### Gap between filled and empty levels and maximum atomic spin moment of point defects in crystals that contain hafnium

Listed below are the gap between filled and empty levels and maximum atomic spin moment of 6 point defects in crystals that contain hafnium, as calculated using RPBE and the GPAW 26.7.0 code. All structures used here were relaxed beforehand with PBE.

| crystal | crystal structure | defect | gap between filled and empty levels (eV) | max. spin moment of an atom (μB) |
|---|---|---|---|---|
| HfO2 | P4_2/nmc | Ta-doped, cell of 24 atoms | 0.000 | 0.7 |
| HfSi2N4 | Cc | C-doped, cell of 28 atoms | 0.570 | 0.2 |
| ZrHfO4 | Cmmm | Hf vacancy, cell of 23 atoms | 0.000 | 0.5 |
| ZrHfSi2O8 | I-4m2 | 25% B | 0.031 | 0.1 |
| Zr3HfO8 | Amm2 | Lu-doped, cell of 24 atoms | 0.000 | 0.1 |
| Hf2TiVO8 | P2/m | V-on-Hf antisite, cell of 24 atoms | 0.118 | 1.0 |

Those 3 crystals that contain zirconium show a mean maximum atomic spin moment of 0.2 μB, whereas the others show 0.6 μB. No clear relation between the maximum atomic spin moment and the gap between filled and empty levels is apparent in these data.